# Calculated maximum atomic spin moment, change in volume per atom and distance to the site's neighbours of point defects in crystals that contain oxygen

The table lists the maximum atomic spin moment, change in volume per atom and distance to the site's neighbours of 13 point defects in crystals that contain oxygen, calculated with PBEsol in VASP 6.6.1.

```
crystal      crystal structure                                           defect  max. spin moment of an atom (μB)  change in volume (%)  mean distance to neighbours (Å)
Zr2HfTiO8                P-42m                        Y-doped, cell of 24 atoms                              0.08                   2.9                           2.3232
Li2NbCo3O8              P6_3mc                       Sn-doped, cell of 28 atoms                              0.33                   4.8                           2.0657
AlBO3                     R-3c                       Ge-doped, cell of 40 atoms                              0.37                   3.5                           1.7854
Mg2ZnCdS2O2                 Pm                                            25% N                              0.40                   0.7                           2.0181
K3TaNb2O9                   Cm                                          11.1% N                              0.50                   1.3                           2.0367
Li7TaO6                     R3                                          8.33% N                              0.50                   1.3                           2.0633
Ta2NbSbO10                  Cm                                             5% N                              0.50                  −0.3                           1.9865
Sr2CaTeO6               P2_1/c                                          8.33% N                              0.52                   1.2                           1.9850
MgZn2CdO4                 P3m1                       Cu-doped, cell of 32 atoms                              0.55                  −0.2                           1.9923
NiAs2O4               P4_2/mbc                       Sn-doped, cell of 28 atoms                              1.52                  −0.3                           2.1244
CrO2                    rutile                                           25% Fe                              1.89                  −2.2                           1.8718
ZnO                     I4/mmm  25% Fe, −0.8% biaxial strain in the (001) plane                              3.59                   1.0                           2.1467
NaLiMn2O4                 Pmm2                                         12.5% Ni                              3.59                  −1.9                           1.8678
```

The change in volume per atom ranges from −2.2 % for CrO2 with 25% Fe to 4.8 % for Sn-doped Li2NbCo3O8. Crystals with a larger maximum atomic spin moment mostly have a smaller change in volume per atom. ZnO with 25% Fe does not follow this tendency: its maximum atomic spin moment is larger than that of Ta2NbSbO10 with 5% N (3.59 μB compared with 0.50 μB), yet its change in volume per atom is larger (1.0 % compared with −0.3 %).